Crystals that contain nickel: mean nearest-neighbour distance, density and density of states near the Fermi level

Listed below are 12 crystals that contain nickel together with their mean nearest-neighbour distance, density and density of states near the Fermi level. The values come from PBE calculations performed in SIESTA.

| crystal | structure | mean nearest-neighbour distance (Å) | density (g/cm³) | DOS within 0.2 eV of the Fermi level (states/eV per atom) |
|---|---|---|---|---|
| NiPt | P4/mmm | 2.6468 | 15.68 | 1.46 |
| NiIrRu2 | Pmm2 | 2.6107 | 14.08 | 1.28 |
| NiCuPt | P3m1 | 2.5541 | 13.38 | 1.23 |
| FeNiPdPt | Pmmm | 2.6628 | 12.62 | 0.80 |
| Ni3PtRu4 | P4/mmm | 2.5982 | 12.37 | 1.54 |
| MnNiPdPt | Pmmm | 2.6823 | 12.36 | 0.91 |
| Ni2Cu3AgSn2 | R3m | 2.6175 | 9.08 | 0.42 |
| Ni4SiSn | P-6m2 | 2.4104 | 8.30 | 0.62 |
| Ni3IrSi4 | Pm | 2.3318 | 7.70 | 0.28 |
| NiPtSi4 | R-3m | 2.3985 | 6.66 | 0.34 |
| CoNiSi2 | P4/mmm | 2.4263 | 6.50 | 0.59 |
| Ni2PI | Pmn2_1 | 2.3162 | 6.03 | 0.60 |

In general, the mean nearest-neighbour distance rises with the density, though not in every case. The trend does not hold for NiIrRu2 and MnNiPdPt. Although the density of NiIrRu2 is higher (14.08 g/cm³ compared with 12.36 g/cm³), its mean nearest-neighbour distance of 2.6107 Å is smaller than the 2.6823 Å of MnNiPdPt. Among the crystals listed, MnNiPdPt has the largest mean nearest-neighbour distance, at 2.6823 Å, while Ni2PI has the smallest, at 2.3162 Å. Not every crystal considered here is necessarily one that can be made, and calculations of this kind do not settle the question. Some exist only on paper.